## Table of densities for crystals that contain oxygen

For 10 crystals that contain oxygen, I ran PBE calculations in the unnamed code and collected the densities in the table below. Unlike the other columns, the mean atomic mass comes from the formula, not from the calculations.

```
crystal	structure	mean atomic mass (u)	density (g/cm³)
SiO2	P6_322	20.03	2.05
Mg3Zn2O5	I4/mmm	28.37	4.78
Cd5HgO6	P-3m1	71.55	8.62
ZnCd3SO	P6mm	75.11	3.72
In6O	P4/mmm	100.70	6.79
Te4O	P-43m	105.28	7.07
La3O	P6/mmm	108.18	6.79
PbO	P-3m1	111.60	10.29
PbO	zinc blende	111.60	8.16
BaHf3O2	P6/mmm	117.47	10.90
```

There is a tendency for the density to be higher where the mean atomic mass is higher. An exception to this is La3O compared with Cd5HgO6. Its mean atomic mass is higher (108.18 u against 71.55 u), and still its density (6.79 g/cm³) is lower than that of Cd5HgO6 (8.62 g/cm³). The heavier atoms of La3O would raise its density, but its volume per atom is 26.46 Å³ against 13.78 Å³ for Cd5HgO6. Density is the ratio of the two quantities, and the volume difference outweighs the mass difference. The extremes of the density are BaHf3O2 at 10.90 g/cm³ and SiO2 at 2.05 g/cm³.